This table gives lattice parameter c and density for 11 crystals of the NiAs type. The values are not measured. They were calculated with PBEsol, using ABINIT 10.8.3. The mean atomic mass follows from the chemical formula alone, so it is not a calculated result.

```json
[
  {"crystal": "CoS", "mean atomic mass (u)": 45.50, "c (Å)": 5.03, "density (g/cm³)": 6.34},
  {"crystal": "WSb", "mean atomic mass (u)": 152.80, "c (Å)": 5.15, "density (g/cm³)": 12.01},
  {"crystal": "NbC", "mean atomic mass (u)": 52.46, "c (Å)": 5.30, "density (g/cm³)": 7.92},
  {"crystal": "ZrN", "mean atomic mass (u)": 52.62, "c (Å)": 5.44, "density (g/cm³)": 7.41},
  {"crystal": "PtPb", "mean atomic mass (u)": 201.14, "c (Å)": 5.48, "density (g/cm³)": 15.19},
  {"crystal": "PtSb", "mean atomic mass (u)": 158.42, "c (Å)": 5.49, "density (g/cm³)": 12.78},
  {"crystal": "CrS", "mean atomic mass (u)": 42.03, "c (Å)": 5.66, "density (g/cm³)": 5.24},
  {"crystal": "GaP", "mean atomic mass (u)": 50.35, "c (Å)": 6.06, "density (g/cm³)": 5.01},
  {"crystal": "ZnSe", "mean atomic mass (u)": 72.18, "c (Å)": 6.07, "density (g/cm³)": 6.48},
  {"crystal": "MgSe", "mean atomic mass (u)": 51.64, "c (Å)": 6.40, "density (g/cm³)": 4.22},
  {"crystal": "NbS", "mean atomic mass (u)": 62.48, "c (Å)": 6.60, "density (g/cm³)": 6.86}
]
```

When the crystals are compared by density, those with a higher density mostly also have a higher mean atomic mass. NbC and ZnSe do not follow this tendency. NbC has the higher density (7.92 g/cm³ against 6.48 g/cm³), but its mean atomic mass is lower (52.46 u against 72.18 u). At first it may seem odd that ZnSe has the heavier atoms but the lower density. Density, however, is the mean atomic mass divided by the volume per atom. The volume per atom of ZnSe is 18.5 Å³, against 11.0 Å³ for NbC, and this difference in volume is large enough to decide the comparison. PtPb has the highest density, 15.19 g/cm³. MgSe has the lowest, 4.22 g/cm³.